## Calculated electron affinity and ionisation energy of films with (100) faces that contain silicon

The table lists 9 films with (100) faces that contain silicon together with their electron affinity and ionisation energy. All values were calculated with LDA in VASP 6.6.1. The crystal structures were relaxed beforehand with PBEsol.

```
crystal          crystal structure              film  electron affinity (eV)  ionisation energy (eV)
LaNbSi2O8(100)               I-4m2            10.3 Å                   4.793                     7.3
SiGeO4(100)                 Pmn2_1             8.3 Å                   6.163                     7.2
SiGeN2O(100)                  P2_1            19.2 Å                   4.186                     7.1
Si3GeC2(100)                  Imm2             9.6 Å                   4.944                     5.5
Si5Ge(100)                    Imm2   3.9 Å, H-capped                   3.217                     5.2
Si2GeC(100)                 Pmn2_1             9.7 Å                   4.757                     5.1
VMnSi2(100)                   P2_1             4.6 Å                   4.766                     4.8
Si2Ge(100)                    C2/m  11.7 Å, H-capped                   3.808                     4.7
Sr2Ca2SiGe(100)             Pmn2_1             7.4 Å                   3.189                     3.2
```

Of all the crystals, SiGeO4(100) has the largest electron affinity, with 6.163 eV. At the other end stands Sr2Ca2SiGe(100), with 3.189 eV. A tendency appears when we sort by the ionisation energy. As the ionisation energy becomes higher, the electron affinity mostly becomes larger. An example against the trend is SiGeN2O(100) compared with VMnSi2(100). With 7.1 eV against 4.8 eV, SiGeN2O(100) has the higher ionisation energy. Its electron affinity, however, is smaller: 4.186 eV against 4.766 eV. Some crystals here contain oxygen, namely 3 of them. Their electron affinity averages 5.047 eV. The rest average 4.114 eV. Compare LaNbSi2O8(100) and SiGeO4(100). Their ionisation energies are nearly equal, 7.3 eV and 7.2 eV. Their electron affinities differ clearly, 4.793 eV against 6.163 eV.